# Computed density and volume per atom for crystals of space group R-3m

We consider 12 crystals of space group R-3m. Their density and volume per atom were calculated at the r2SCAN level with VASP 6.6.1 and are listed in the table. Only the mean atomic mass is not a computed quantity here, as it is determined by the formula.

| crystal | mean atomic mass (u) | density (g/cm³) | volume per atom (Å³) |
|---|---|---|---|
| In4Se3 | 99.5 | 6.3 | 26.30 |
| ZrSn3S8 | 58.7 | 4.1 | 23.79 |
| Al | 27.0 | 1.9 | 23.34 |
| Ba2NF | 76.9 | 5.6 | 22.88 |
| NaInS2 | 50.5 | 4.0 | 20.93 |
| HgCN2 | 60.2 | 7.0 | 14.20 |
| Ca3P2O8 | 23.9 | 3.5 | 11.41 |
| Ta2Nb2WC5 | 79.2 | 11.8 | 11.10 |
| Mg3Cd2O5 | 37.8 | 5.8 | 10.81 |
| TiPtN2 | 67.7 | 10.7 | 10.53 |
| GaAl3N4 | 25.8 | 5.0 | 8.51 |
| B13N2 | 11.2 | 2.6 | 7.16 |

A higher mean atomic mass is mostly accompanied by a higher density in this set, though not in every case. In4Se3 runs against this trend. Its mean atomic mass is higher than that of TiPtN2 (99.5 u against 67.7 u), yet its density is lower (6.3 g/cm³ against 10.7 g/cm³). Density is the mean atomic mass divided by the volume per atom. Compared with TiPtN2, In4Se3 has the heavier atoms but also the larger volume per atom, 26.30 Å³ against 10.53 Å³. The larger volume is what makes In4Se3 the less dense crystal. The highest density in the table belongs to Ta2Nb2WC5 (11.8 g/cm³), and the lowest to Al (1.9 g/cm³).